The table below contains 6 zirconium vacancies in crystals that contain sulfur, together with their defect formation energy and maximum gap near the Fermi level as calculated in VASP with r2SCAN+D3(BJ).

| crystal | crystal structure | defect | defect formation energy (eV) | max. gap near the Fermi level (eV) |
|---|---|---|---|---|
| Zr2HfS6 | P-3m1 | Zr vacancy, cell of 35 atoms | 7.8 | 1.4 |
| Zr2Sn2SeS7 | P3m1 | Zr vacancy (site 2 of 2), cell of 47 atoms | 7.4 | 1.1 |
| Zr2HfSe3S3 | P3m1 | Zr vacancy (site 1 of 2), cell of 35 atoms | 7.0 | 0.8 |
| Zr2Hf3Se7S3 | P3m1 | Zr vacancy (site 1 of 2), cell of 59 atoms | 6.4 | 0.6 |
| ZrTiSe2S2 | P3m1 | Zr vacancy, cell of 23 atoms | 6.9 | 0.5 |
| ZrTiSeS3 | P3m1 | Zr vacancy, cell of 23 atoms | 7.3 | 0.5 |

The table shows a tendency for the maximum gap near the Fermi level to be larger in crystals whose defect formation energy is higher. One exception concerns the Zr vacancy in ZrTiSeS3 and the Zr vacancy in Zr2Hf3Se7S3. The defect formation energy is higher for the Zr vacancy in ZrTiSeS3 (7.3 eV) than for the Zr vacancy in Zr2Hf3Se7S3 (6.4 eV), while the maximum gap near the Fermi level of the Zr vacancy in ZrTiSeS3, at 0.5 eV, is smaller than that of the Zr vacancy in Zr2Hf3Se7S3, at 0.6 eV. The defect formation energy ranges from 6.4 eV for the Zr vacancy in Zr2Hf3Se7S3 to 7.8 eV for the Zr vacancy in Zr2HfS6.